# Calculation of Fermi velocity, volume per atom and density of states near the Fermi level for crystals of two elements

In the table, calculated values of the Fermi velocity, volume per atom and density of states near the Fermi level are given for 13 crystals of two elements. The calculations were performed with SIESTA at the optB88-vdW level. The mean atomic mass is not a result of the calculations but follows directly from the chemical formula.

<table>
<tr><th>crystal</th><th>mean Fermi velocity (×10⁵ m/s)</th><th>volume per atom (Å³)</th><th>DOS within 0.2 eV of the Fermi level (states/eV per atom)</th><th>mean atomic mass (u)</th></tr>
<tr><td>Al2Au (antifluorite)</td><td>11.04</td><td>19.064</td><td>0.3</td><td>83.64</td></tr>
<tr><td>YSe (rock salt)</td><td>8.26</td><td>24.123</td><td>0.5</td><td>83.94</td></tr>
<tr><td>RhRu (R-3m)</td><td>5.94</td><td>14.050</td><td>1.1</td><td>101.99</td></tr>
<tr><td>ScAg2 (I4/mmm)</td><td>5.07</td><td>18.772</td><td>0.4</td><td>86.90</td></tr>
<tr><td>HfIr3 (Cu3Au type)</td><td>4.87</td><td>15.638</td><td>0.7</td><td>188.79</td></tr>
<tr><td>VIr3 (Cu3Au type)</td><td>4.75</td><td>14.095</td><td>0.6</td><td>156.90</td></tr>
<tr><td>ZrSi (Cmmm)</td><td>4.39</td><td>18.602</td><td>0.5</td><td>59.65</td></tr>
<tr><td>PtRu (CsCl type)</td><td>3.86</td><td>15.207</td><td>1.5</td><td>148.07</td></tr>
<tr><td>ScSe (NiAs type)</td><td>3.61</td><td>20.982</td><td>0.7</td><td>61.96</td></tr>
<tr><td>NiRu (R-3m)</td><td>3.50</td><td>12.567</td><td>1.4</td><td>79.88</td></tr>
<tr><td>Pt3Pb (Cu3Au type)</td><td>2.91</td><td>17.870</td><td>0.3</td><td>198.11</td></tr>
<tr><td>TaCo3 (Cu3Au type)</td><td>2.52</td><td>11.952</td><td>1.0</td><td>89.44</td></tr>
<tr><td>AuO2 (Fmmm)</td><td>2.19</td><td>15.728</td><td>0.9</td><td>76.32</td></tr>
</table>

The largest volume per atom in the table is found for YSe (24.123 Å³), and the smallest for TaCo3 (11.952 Å³). The density of states near the Fermi level and the volume per atom are found to change in opposite directions in most cases.

Not every pair fits. For ScSe the density of states near the Fermi level is 0.7 states/eV per atom and the volume per atom is 20.982 Å³. For Pt3Pb they are 0.3 states/eV per atom and 17.870 Å³. The volume per atom of ScSe is larger, although its density of states near the Fermi level is higher. For PtRu relative to TaCo3, too, the tendency is not observed. With 1.5 states/eV per atom against 1.0 states/eV per atom, the density of states near the Fermi level of PtRu is higher, whereas its volume per atom of 15.207 Å³ is larger than the value of 11.952 Å³ found for TaCo3. A mean volume per atom of 13.941 Å³ is obtained for the 3 crystals that contain ruthenium, compared with 17.683 Å³ for the rest.